I calculated the elastic constant C44, estimated Vickers hardness, mean nearest-neighbour distance and bulk modulus of 16 crystals of space group R3m with PET-MAD-S 1.6 in UPET, and the table below lists the results.

| crystal | C44 (GPa) | estimated Vickers hardness (GPa) | mean nearest-neighbour distance (Å) | bulk modulus (GPa) |
|---|---|---|---|---|
| B2PN | 177 | 24 | 1.6923 | 226.3 |
| Ge2SnN4 | 118 | 19 | 1.9786 | 211.6 |
| Si7Ge3 | 45 | 8 | 2.3703 | 82.2 |
| AlInB2As4 | 39 | 7 | 2.2201 | 82.5 |
| Al3Ga2AsP4 | 41 | 7 | 2.3745 | 76.6 |
| Al3GaInP5 | 38 | 7 | 2.3809 | 76.2 |
| Si6Ge7Sn | 38 | 6 | 2.4137 | 73.5 |
| Ga3In2P5 | 36 | 6 | 2.4058 | 72.1 |
| Al5In2As5P2 | 32 | 6 | 2.4482 | 66.9 |
| Al7Sb2As4P | 33 | 5 | 2.4728 | 63.3 |
| Al4Ga4Sb7As | 25 | 4 | 2.6078 | 52.2 |
| In5As2P3 | 24 | 4 | 2.5769 | 61.1 |
| Al3Ga4InSb8 | 23 | 4 | 2.6726 | 48.1 |
| Ga3In2Sb5 | 22 | 4 | 2.6998 | 45.0 |
| AlIn3Sb2As2 | 22 | 4 | 2.6381 | 50.6 |
| In2SbP | 21 | 3 | 2.6255 | 51.6 |

Crystals with a higher elastic constant C44 mostly have a higher estimated Vickers hardness as well, though not without exceptions. Compare Al7Sb2As4P with Al5In2As5P2: the first has the higher elastic constant C44 (33 GPa against 32 GPa) and still the lower estimated Vickers hardness (5 GPa against 6 GPa). B2PN has the highest elastic constant C44 in the table, 177 GPa, and In2SbP the lowest, 21 GPa.